Gap between filled and empty levels and defect formation energy of oxygen vacancies in crystals that contain oxygen

Here are the calculated gap between filled and empty levels and defect formation energy of 11 oxygen vacancies in crystals that contain oxygen. Method: PBEsol, run in GPAW 26.7.0.

```json
[
  {"crystal": "La2SO2", "crystal structure": "P-3m1", "defect": "O vacancy, cell of 29 atoms", "gap between filled and empty levels (eV)": 0.4, "defect formation energy (eV)": 6.3},
  {"crystal": "Nb2O5", "crystal structure": "–", "defect": "O vacancy (site 1 of 5), sheet, cell of 27 atoms", "gap between filled and empty levels (eV)": 0.3, "defect formation energy (eV)": 5.8},
  {"crystal": "Ba2HfTiO6", "crystal structure": "Amm2", "defect": "O vacancy (next to 1 Ti), cell of 29 atoms", "gap between filled and empty levels (eV)": 0.0, "defect formation energy (eV)": 5.6},
  {"crystal": "HfTi2GeO8", "crystal structure": "C222", "defect": "O vacancy (next to 1 Hf and 2 Ti), cell of 35 atoms", "gap between filled and empty levels (eV)": 0.1, "defect formation energy (eV)": 5.5},
  {"crystal": "SrTiO3", "crystal structure": "Amm2", "defect": "O vacancy (site 1 of 2), cell of 39 atoms", "gap between filled and empty levels (eV)": 0.0, "defect formation energy (eV)": 5.3},
  {"crystal": "HfSi2SnO8", "crystal structure": "I-4m2", "defect": "O vacancy (3-fold site), cell of 35 atoms", "gap between filled and empty levels (eV)": 2.0, "defect formation energy (eV)": 5.2},
  {"crystal": "Ta2CoO6", "crystal structure": "P4_2/mnm", "defect": "O vacancy (site 1 of 2), cell of 35 atoms", "gap between filled and empty levels (eV)": 0.0, "defect formation energy (eV)": 4.7},
  {"crystal": "MgZn2CdO4", "crystal structure": "P3m1", "defect": "O vacancy (next to 1 Mg and 3 Zn), cell of 31 atoms", "gap between filled and empty levels (eV)": 0.3, "defect formation energy (eV)": 4.5},
  {"crystal": "Cd2Sb2O7", "crystal structure": "Fd-3m", "defect": "O vacancy (4-fold site), cell of 43 atoms", "gap between filled and empty levels (eV)": 0.0, "defect formation energy (eV)": 3.4},
  {"crystal": "Na2Sb4O11", "crystal structure": "R-3c", "defect": "O vacancy (site 3 of 3), cell of 33 atoms", "gap between filled and empty levels (eV)": 0.8, "defect formation energy (eV)": 3.1},
  {"crystal": "Na2NbBiO6", "crystal structure": "R3", "defect": "O vacancy (site 1 of 2), cell of 29 atoms", "gap between filled and empty levels (eV)": 1.0, "defect formation energy (eV)": 1.0}
]
```

The O vacancy in SrTiO3 and the O vacancy in HfSi2SnO8 have nearly the same defect formation energy (5.3 eV and 5.2 eV). Their gap between filled and empty levels differs clearly: 0.0 eV against 2.0 eV. The defect formation energy and the gap between filled and empty levels show no clear relation in this table. The mean gap between filled and empty levels is 0.0 eV for the 3 crystals that contain titanium and 0.6 eV for the rest. All defects are neutral, and their energies refer to exchange of atoms with the pure elements.